## Crystals of space group P-6m2 that contain carbon: lattice parameter a and density of states near the Fermi level

The lattice parameter a and density of states near the Fermi level shown here for 7 crystals of space group P-6m2 that contain carbon come from PBE calculations run in ABINIT.

| crystal | a (Å) | DOS within 0.2 eV of the Fermi level (states/eV per atom) |
|---|---|---|
| TaVC2 | 3.04 | 0.48 |
| Ti4ZnSiC2 | 3.06 | 0.50 |
| Ti4ZnGeC2 | 3.08 | 0.48 |
| Ti4ZnSnC2 | 3.12 | 0.46 |
| Ti4ZnPbC2 | 3.15 | 0.49 |
| HfTaC2 | 3.20 | 0.53 |
| Ga2CO | 3.53 | 0.10 |

Of all entries, Ga2CO has the largest lattice parameter a, at 3.53 Å, and TaVC2 the smallest, at 3.04 Å. Across the table, knowing the density of states near the Fermi level of a crystal says little about its lattice parameter a. Lattice parameter a rises at each step along Ti4ZnSiC2 3.06 Å, Ti4ZnGeC2 3.08 Å, Ti4ZnSnC2 3.12 Å, Ti4ZnPbC2 3.15 Å, where one element moves down its group. The 4 crystals that contain titanium have a mean lattice parameter a of 3.10 Å, the others one of 3.26 Å.